# Crystals that contain potassium: longitudinal speed of sound, formation energy, shear modulus and transverse speed of sound

For 11 crystals that contain potassium, the table gives the longitudinal speed of sound, formation energy, shear modulus and transverse speed of sound as calculated with PET-OMAD-S in UPET.

| crystal | longitudinal speed of sound (km/s) | formation energy (eV/atom) | shear modulus (GPa) | transverse speed of sound (km/s) |
|---|---|---|---|---|
| K4Li4Se3S (I4mm) | 4.13 | -1.23 | 15.79 | 2.4 |
| CsK5S6 (Amm2) | 3.69 | -0.97 | 9.84 | 2.1 |
| KN3 (R-3m) | 3.60 | -0.25 | 3.75 | 1.5 |
| KNa5Sb2 (P3m1) | 3.49 | -0.42 | 11.04 | 2.0 |
| K4Li4Te3S (I4mm) | 3.48 | -1.10 | 13.16 | 2.1 |
| K8Te3Se (Pm-3m) | 3.11 | -1.02 | 7.32 | 1.7 |
| KCdSb (P4/nmm) | 2.86 | -0.40 | 12.80 | 1.6 |
| Cs3KH4 (Pm-3m) | 2.70 | -0.18 | 7.82 | 1.6 |
| K4PbTe3 (I4/mcm) | 2.56 | -0.77 | 7.71 | 1.3 |
| K3NaI4 (Pm-3m) | 2.54 | -1.51 | 6.10 | 1.4 |
| CsK3I4 (Pm-3m) | 2.35 | -1.58 | 4.95 | 1.2 |

K4Li4Se3S has the highest shear modulus in the table, 15.79 GPa, and KN3 the lowest, 3.75 GPa. A higher transverse speed of sound mostly goes with a higher shear modulus in this table. Against this tendency, CsK5S6 has a higher transverse speed of sound than KCdSb (2.1 km/s against 1.6 km/s) and still a lower shear modulus (9.84 GPa against 12.80 GPa). The 3 crystals that contain sulfur have a mean shear modulus of 12.93 GPa. For the others, the mean is 7.69 GPa.